# Calculated values: density, mean nearest-neighbour distance and formation energy of crystals that contain tantalum

In the following table, 10 crystals that contain tantalum are compared by their density, mean nearest-neighbour distance and formation energy, as calculated with MS-B86bl in VASP. As a quantity determined by the formula, the mean atomic mass is not among the calculated results.

```
crystal,density (g/cm³),mean atomic mass (u),mean nearest-neighbour distance (Å),formation energy (eV/atom)
Ta4W5 (P-3m1),18.4,182.6,2.74,-0.11
TaW2Mo3 (P4/mmm),14.5,139.4,2.74,-0.10
HfTaWC3 (Imm2),14.4,96.6,2.22,-0.45
Ta3Cu4 (I4/mmm),13.3,113.9,2.59,0.07
TaGe (Cmcm),12.8,126.8,2.59,-0.10
HfTaNbC3 (Imm2),11.7,81.4,2.25,-0.74
TaSi (Pnma),11.4,104.5,2.50,-0.34
TaAlCoRu (P4mm),11.1,92.0,2.60,-0.51
TiTaSi2 (P2_1/m),7.9,71.2,2.49,-0.55
HfTaAl4 (F-43m),7.9,77.9,2.74,-0.29
```

Crystals with a higher density generally have a higher mean atomic mass as well. The tendency does not hold for HfTaWC3 and TaGe: HfTaWC3 has the higher density of the two, 14.4 g/cm³ against 12.8 g/cm³, but its mean atomic mass, 96.6 u, is lower than that of TaGe, 126.8 u. Because density is mean atomic mass divided by volume per atom, heavier atoms can be outweighed by a larger volume. This is the case for TaGe, whose atoms take up 16.51 Å³ each against 11.17 Å³ in HfTaWC3, making it the less dense crystal. Averaged over the 3 crystals that contain tungsten, the density is 15.8 g/cm³. The remaining crystals give a mean of 10.9 g/cm³.